# A data brief on crystals of space group Fd-3m that contain oxygen: density and lattice parameter a

The density and lattice parameter a shown for the following 13 crystals of space group Fd-3m that contain oxygen were obtained by calculation, with MACE-MPA-0 as the method and MACE 0.3.16 as the code. The mean atomic mass comes from the formula of each crystal rather than from the calculations.

| crystal | density (g/cm³) | mean atomic mass (u) | a (Å) |
|---|---|---|---|
| Cd2Re2O7 | 8.5 | 64.48 | 10.362 |
| Cd2Bi2O7 | 7.8 | 68.62 | 10.856 |
| Ti2Bi2O7 | 7.4 | 56.88 | 10.390 |
| Y2Pb2O7 | 7.4 | 64.02 | 10.827 |
| Cd2Sb2O7 | 6.8 | 52.76 | 10.424 |
| Cd2As2O7 | 6.6 | 44.24 | 9.956 |
| Nd2Zr2O7 | 6.2 | 52.99 | 10.793 |
| LiRhO2 | 5.9 | 35.46 | 8.593 |
| Ga3O4 | 5.7 | 39.02 | 8.588 |
| LiTaO3 | 5.5 | 47.18 | 10.432 |
| CsTe2O6 | 5.5 | 53.79 | 10.563 |
| RbTe2O6 | 5.0 | 48.52 | 10.539 |
| GeO2 | 2.7 | 34.88 | 8.004 |

In most cases, a crystal whose lattice parameter a is larger also has a higher mean atomic mass. For Nd2Zr2O7 and Cd2Re2O7, the relation is reversed. The lattice parameter a of Nd2Zr2O7 is larger (10.793 Å against 10.362 Å), but its mean atomic mass is lower (52.99 u against 64.48 u). The largest lattice parameter a in the table belongs to Cd2Bi2O7, at 10.856 Å, and the smallest to GeO2, at 8.004 Å.